The values in the following table, the maximum gap near the Fermi level and change in volume per atom of 10 tellurium-doped crystals, were obtained from PBE calculations in Quantum ESPRESSO.

```
crystal   crystal structure                      defect  max. gap near the Fermi level (eV)  change in volume (%)
Cd4Se3S               P-43m  Te-doped, cell of 32 atoms                               0.516                   2.1
NaBr              rock salt  Te-doped, cell of 32 atoms                               2.868                   2.0
Cd6Se5S                  Cm  Te-doped, cell of 36 atoms                               0.534                   1.2
RbI               rock salt  Te-doped, cell of 32 atoms                               2.936                   0.2
BaClF                P4/nmm  Te-doped, cell of 24 atoms                               3.572                   3.5
AlP             zinc blende  Te-doped, cell of 32 atoms                               1.283                   1.8
Al2SbAs                 R3m  Te-doped, cell of 28 atoms                               0.538                   0.3
AlAs            zinc blende  Te-doped, cell of 32 atoms                               1.226                   1.4
GaP             zinc blende  Te-doped, cell of 32 atoms                               1.287                   3.2
Al2GaBP4                 Pm  Te-doped, cell of 32 atoms                               0.881                   2.2
```

The change in volume per atom ranges from 0.2 % for Te-doped RbI up to 3.5 % for Te-doped BaClF. Sorting the crystals by maximum gap near the Fermi level leaves their change in volume per atom without any recognisable pattern. Te-doped AlP and Te-doped GaP have nearly the same maximum gap near the Fermi level, 1.283 eV and 1.287 eV, but clearly different changes in volume per atom, 1.8 % and 3.2 %.